We calculated the band gap and effective hole mass for 6 sheets that contain sulfur with optB88-vdW in SIESTA. The results are given in the table. We took the crystal structures as previously relaxed with r2SCAN+D3(BJ).

```
crystal             form  band gap (eV)  hole mass (mₑ)
Pt2Sn2SeS7      2 layers           1.33           1.197
Sn2Se3S     single layer           0.98           0.409
WMoSe3S         2 layers           1.26           1.310
GaInS2          3 layers           1.14           3.903
HfSeS           2 layers           0.85           0.210
Mo2SeS3         2 layers           1.02           0.983
```

Of all entries, Pt2Sn2SeS7 had the largest band gap (1.33 eV) and HfSeS the smallest band gap (0.85 eV). When the crystals were compared by band gap and by effective hole mass, a larger band gap was mostly matched by a larger effective hole mass. For Pt2Sn2SeS7 compared with GaInS2, the tendency was reversed. The band gap was 1.33 eV against 1.14 eV, while the effective hole mass was 1.197 mₑ against 3.903 mₑ, so Pt2Sn2SeS7 had the larger band gap and still the smaller effective hole mass.